Numerical experiment: minimum direct gap and effective electron mass of crystals that contain selenium

The following table gives the minimum direct gap and effective electron mass of 14 crystals that contain selenium. The values are results of PBEsol calculations carried out in Quantum ESPRESSO.

<table>
<tr><th>crystal</th><th>structure</th><th>minimum direct gap (eV)</th><th>electron mass (mₑ)</th></tr>
<tr><td>Be2TeSe</td><td>P-4m2</td><td>1.677</td><td>0.3</td></tr>
<tr><td>MgZn3Te2Se2</td><td>P3m1</td><td>0.698</td><td>0.1</td></tr>
<tr><td>NaGaSe2</td><td>I-42d</td><td>1.731</td><td>0.2</td></tr>
<tr><td>Mg5Te4Se</td><td>R3m</td><td>1.927</td><td>0.2</td></tr>
<tr><td>MgZn4Se4S</td><td>Imm2</td><td>1.458</td><td>0.1</td></tr>
<tr><td>MgSc4ZnSe8</td><td>F-43m</td><td>0.430</td><td>0.2</td></tr>
<tr><td>MgSe2</td><td>Pa-3</td><td>1.756</td><td>0.6</td></tr>
<tr><td>CdPb3Se3S</td><td>R3m</td><td>0.344</td><td>0.1</td></tr>
<tr><td>GeSnSe4</td><td>I-4</td><td>1.136</td><td>0.2</td></tr>
<tr><td>Zn7Se2S5</td><td>I-4m2</td><td>1.716</td><td>0.1</td></tr>
<tr><td>Zn4PbTe4Se</td><td>R3m</td><td>0.630</td><td>0.6</td></tr>
<tr><td>Mg2Zn3SeS4</td><td>R3m</td><td>1.724</td><td>0.2</td></tr>
<tr><td>BaSe</td><td>CsCl type</td><td>1.262</td><td>0.3</td></tr>
<tr><td>MgPb3Se2S2</td><td>Cm</td><td>1.026</td><td>0.2</td></tr>
</table>

The minimum direct gap ranges from 0.344 eV for CdPb3Se3S to 1.927 eV for Mg5Te4Se. As far as this table goes, the effective electron mass does not follow the minimum direct gap in any clear way.